Each row of the table belongs to one of 8 point defects in crystals that contain aluminium and gives distance to the site's neighbours and density of states near the Fermi level, calculated with HISS in the unnamed code.

| crystal | crystal structure | defect | mean distance to neighbours (Å) | DOS within 0.4 eV of the Fermi level (states/eV per atom) |
|---|---|---|---|---|
| AlP | NiAs type | 6.25% Si | 2.57 | 0.11 |
| NbAlRu2 | Heusler | Fe-doped, cell of 32 atoms | 2.62 | 0.01 |
| MnAl2Si | P6_3/mmc | Sn-doped, cell of 32 atoms | 2.72 | 0.25 |
| AlPd | P2_13 | Au-doped, cell of 32 atoms | 2.81 | 0.17 |
| AlRu | CsCl type | 6.25% Gd | 2.82 | 0.37 |
| TiAl2 | I4_1/amd | Hg-doped, cell of 24 atoms | 2.84 | 0.30 |
| TiAl3 | I4/mmm | 4.17% In | 2.86 | 0.27 |
| Al2Cu | I4/mcm | 3.12% Ni | 2.87 | 0.27 |

As a rule, a larger distance to the site's neighbours goes with a higher density of states near the Fermi level in this table. Compare Al2Cu with 3.12% Ni with AlRu with 6.25% Gd: Al2Cu with 3.12% Ni has the larger distance to the site's neighbours, 2.87 Å against 2.82 Å, and still its density of states near the Fermi level (0.27 states/eV per atom) is lower than that of AlRu with 6.25% Gd (0.37 states/eV per atom). With 0.37 states/eV per atom, AlRu with 6.25% Gd has the highest density of states near the Fermi level in the table, while Fe-doped NbAlRu2 has the lowest, 0.01 states/eV per atom.